Summary of calculated mean nearest-neighbour distance, effective electron mass and density in crystals of three elements

Here we summarize rev-vdW-DF2 calculations in VASP 6.6.1 of the mean nearest-neighbour distance, effective electron mass and density for 11 crystals of three elements. Note that the mean atomic mass comes from the formula alone, not from the calculations.

\begin{tabular}{lrrrrr}
\hline
crystal & structure & mean nearest-neighbour distance (Å) & electron mass (mₑ) & density (g/cm³) & mean atomic mass (u) \\
\hline
InBN2 & Aem2 & 1.62 & 0.484 & 5.574 & 38 \\
MgGe3O4 & P4mm & 2.04 & 0.454 & 4.213 & 38 \\
AlBAs2 & Pmm2 & 2.07 & 0.395 & 3.625 & 47 \\
ZnPS3 & C2/m & 2.15 & 0.274 & 3.230 & 39 \\
MgSn5O6 & P4mm & 2.18 & 0.399 & 5.511 & 59 \\
GaInS2 & P6\_3mc & 2.45 & 0.153 & 4.271 & 62 \\
Zn2TeS & P-4m2 & 2.45 & 0.110 & 5.000 & 73 \\
Zn2TeSe & R3m & 2.52 & 0.070 & 5.390 & 84 \\
AsSI & Pnma & 2.52 & 0.243 & 4.784 & 78 \\
CdSnCl4 & C2/m & 2.70 & 0.646 & 3.804 & 62 \\
PbSnS2 & P2\_1/m & 2.72 & 0.259 & 6.330 & 98 \\
\hline
\end{tabular}

In general, crystals with a higher mean atomic mass have a smaller effective electron mass, although the relation is only approximate. The trend does not hold for CdSnCl4 and ZnPS3. With 62 u against 39 u, CdSnCl4 has the higher mean atomic mass, and still its effective electron mass, at 0.646 mₑ, is larger than that of ZnPS3, at 0.274 mₑ.

A second exception is PbSnS2 against Zn2TeS: PbSnS2 has the higher mean atomic mass (98 u against 73 u), yet its effective electron mass of 0.259 mₑ is larger than the 0.110 mₑ of Zn2TeS. The effective electron mass spans from 0.070 mₑ for Zn2TeSe to 0.646 mₑ for CdSnCl4. The 3 crystals that contain zinc have a mean effective electron mass of 0.151 mₑ, and the others one of 0.379 mₑ.